For 7 films that contain ruthenium, the work function, density of states near the Fermi level and mean nearest-neighbour distance were determined by calculation. The method was r2SCAN and the code was the unnamed code.

```
crystal            crystal structure                     film  work function (eV)  DOS within 0.2 eV of the Fermi level (states/eV per atom)  mean nearest-neighbour distance (Å)
RuB2(100)                       Pmmn                    7.1 Å               4.878                                                       0.29                                1.882
Al6Ni5Ru5Ge4(110)                  –  10 Å, Ge at the surface               4.715                                                       0.32                                2.500
IrRuSi2(110)                  P4/mmm                   19.0 Å               4.839                                                       0.40                                2.479
RuSi(110)                  CsCl type                    6.2 Å               4.875                                                       0.45                                2.487
Ti2FeRu(110)                       –   8 Å, Ru at the surface               4.757                                                       0.65                                2.528
TaNb3Ru4(010)                      –  12 Å, Nb at the surface               4.435                                                       0.81                                2.629
NiRu4(10-10)                       –  12 Å, Ni at the surface               5.050                                                       1.10                                2.565
```

The density of states near the Fermi level is highest for NiRu4(10-10), at 1.10 states/eV per atom, and lowest for RuB2(100), at 0.29 states/eV per atom. On the whole, the data show a positive tendency, with a higher density of states near the Fermi level mostly found alongside a larger mean nearest-neighbour distance. Al6Ni5Ru5Ge4(110) and IrRuSi2(110) run counter to this tendency. The mean nearest-neighbour distance of Al6Ni5Ru5Ge4(110) (2.500 Å) exceeds that of IrRuSi2(110) (2.479 Å), whereas the density of states near the Fermi level of Al6Ni5Ru5Ge4(110) (0.32 states/eV per atom) is lower than that of IrRuSi2(110) (0.40 states/eV per atom). Comparing Al6Ni5Ru5Ge4(110) with Ti2FeRu(110), the mean nearest-neighbour distance is almost unchanged (2.500 Å and 2.528 Å), yet the density of states near the Fermi level separates them clearly, with 0.32 states/eV per atom and 0.65 states/eV per atom.